Calculations with r2SCAN+D3(BJ) in VASP yielded the density of states near the Fermi level and formation energy of 12 crystals that contain selenium, which are listed below. Unlike the other columns, the mean atomic mass is determined by the formula alone and is not a result of the calculations.

```
crystal	DOS within 0.2 eV of the Fermi level (states/eV per atom)	mean atomic mass (u)	formation energy (eV/atom)
Zn3SiSe (P3m1)	0.148	61	0.018
GaSbTe2Se (R3m)	0.100	105	-0.237
ReSnSeS3 (P3m1)	0.363	80	-0.242
GaSe (I4/mmm)	0.096	74	-0.449
Sn2Se3S (P3m1)	0.328	84	-0.466
TaWTe2Se2 (P3m1)	0.472	130	-0.469
V2Se (P4/nmm)	0.773	60	-0.520
ReMoSe2S2 (P3m1)	0.596	84	-0.574
NbWTeSe3 (P3m1)	0.522	107	-0.656
Nb2PdSe2S4 (C2/m)	0.163	64	-0.965
TiWSe2S2 (P-6m2)	0.414	76	-1.016
TaNbSeS3 (P3m1)	0.829	75	-1.187
```

The density of states near the Fermi level ranges from 0.096 states/eV per atom for GaSe to 0.829 states/eV per atom for TaNbSeS3. As a rule, though not without exceptions, crystals whose density of states near the Fermi level is higher have a lower formation energy. An exception is TaWTe2Se2: its density of states near the Fermi level (0.472 states/eV per atom) is higher than that of Nb2PdSe2S4 (0.163 states/eV per atom), yet its formation energy (−0.469 eV/atom) is higher than that of Nb2PdSe2S4 (−0.965 eV/atom).